Palladium-doped crystals: substitution energy and change in volume per atom

Listed below are 13 palladium-doped crystals together with their substitution energy and change in volume per atom, as obtained from calculations with PET-MAD-S 1.6 in UPET.

```
crystal     crystal structure                                                                defect  substitution energy (eV)  change in volume (%)
ZrO2                 P4_2/nmc                                            Pd-doped, cell of 48 atoms                    11.039                   0.3
SiGeO4                   Cmmm                                            Pd-doped, cell of 24 atoms                     4.453                   1.9
NiRuSi2                P4/mmm                                            Pd-doped, cell of 32 atoms                     1.478                   0.9
TaCo2Ir                P4/mmm                                            Pd-doped, cell of 32 atoms                     0.605                   0.0
CoPtSi2                Pmn2_1                                            Pd-doped, cell of 32 atoms                     0.503                  -0.2
YIr2              cubic Laves                                            Pd-doped, cell of 24 atoms                    -0.011                   0.2
AgAu7                   Fm-3m                                            Pd-doped, cell of 32 atoms                    -0.317                  -0.5
Cu                        fcc                                            Pd-doped, cell of 27 atoms                    -0.346                   1.4
Ca4Ag2PbBi               R-3m                                            Pd-doped, cell of 32 atoms                    -0.383                  -0.8
AlAg                     P2/m                                            Pd-doped, cell of 32 atoms                    -0.663                  -0.5
AuSn                NiAs type                                            Pd-doped, cell of 32 atoms                    -0.703                  -0.9
SrAuSi3                  I4mm                                            Pd-doped, cell of 25 atoms                    -0.903                  -0.9
Cu3Ag3Sn2                Pmm2  Pd-doped, −0.75% biaxial strain in the (100) plane, cell of 32 atoms                    -1.033                  -0.5
```

As a rule, though not without exceptions, a larger change in volume per atom is accompanied by a higher substitution energy. Against this tendency, Pd-doped Cu has a larger change in volume per atom than Pd-doped TaCo2Ir (1.4 % and 0.0 %) but a lower substitution energy (-0.346 eV and 0.605 eV).

Each defect is taken as neutral. The energies assume that atoms are exchanged with the pure elements.